A table of electron affinity and band gap for films that contain germanium

In the following table, 12 films that contain germanium are compared by their electron affinity and band gap, each value calculated with PBE in CP2K. All calculations start from structures relaxed earlier with r2SCAN.

| crystal | crystal structure | film | electron affinity (eV) | band gap (eV) |
|---|---|---|---|---|
| TiGeO4(010) | Cmmm | 13.0 Å | 6.349 | 1.3 |
| ZrGeO4(010) | Cmmm | 10.0 Å | 6.325 | 0.6 |
| GeSnO4(001) | I4_1/a | 5.4 Å | 6.183 | 1.5 |
| GeO2(001) | P4_12_12 | 18.0 Å | 5.857 | 2.2 |
| SiGeO4(110) | I4_1md | 6.5 Å | 5.690 | 3.0 |
| Ge2SnTe2Se(11-20) | P3m1 | 4.2 Å | 3.981 | 0.9 |
| Si3Ge(110) | Cmcm | 19.0 Å, H-capped | 3.740 | 0.9 |
| SiGe(10-10) | P6_3mc | 10.2 Å, H-capped | 3.624 | 0.8 |
| Si2Ge3Sn(100) | I-4m2 | 6.1 Å, H-capped | 3.409 | 1.1 |
| Si5Ge(100) | Imm2 | 7.8 Å, H-capped | 3.366 | 1.3 |
| Si2GeSn(11-20) | P3m1 | 8.2 Å, H-capped | 3.096 | 1.5 |
| Si3Ge2Sn(11-20) | P3m1 | 4.0 Å, H-capped | 2.944 | 2.1 |

Comparing band gap with electron affinity across the table reveals no clear pattern. Taken on their own, the 5 crystals that contain oxygen give a mean electron affinity of 6.081 eV, against 3.451 eV for the rest.